For 12 films that contain vanadium, the surface energy and mean nearest-neighbour distance given below were computed with UPET at the PET-MAD-S 1.6 level.

\begin{tabular}{lrrrr}
\hline
crystal & crystal structure & film & surface energy (J/m²) & mean nearest-neighbour distance (Å) \\
\hline
V2Ga5(100) & P4/mbm & 8.9 Å & 1.792 & 2.554 \\
Ta2VSi6(001) & C222 & 19.4 Å & 2.374 & 2.515 \\
ZrVP(001) & Pnma & 11.7 Å & 2.436 & 2.507 \\
VSi2(0001) & P6\_222 & 8.4 Å & 2.344 & 2.458 \\
Ta3V2C5(001) & Immm & 15.3 Å & 3.656 & 2.124 \\
HfNb2VC4(11-20) & R3m & 7.9 Å & 3.492 & 2.112 \\
TaVF(010) & Cm & 4.6 Å & 1.760 & 2.072 \\
VWN2(11-20) & P-6m2 & 8.5 Å & 2.853 & 2.042 \\
Nb2VN3(100) & Pmn2\_1 & 5.8 Å & 3.193 & 2.038 \\
TaVC2(10-10) & R-3m & 5.2 Å & 3.608 & 1.958 \\
ZrV2N3(10-10) & P-3m1 & 5.2 Å & 2.292 & 1.898 \\
NbVO5(010) & Cm & 9.3 Å & 0.671 & 1.735 \\
\hline
\end{tabular}

Within this table, no clear relation between the surface energy and the mean nearest-neighbour distance is apparent. The largest mean nearest-neighbour distance in the table, 2.554 Å, belongs to V2Ga5(100), and the smallest, 1.735 Å, to NbVO5(010).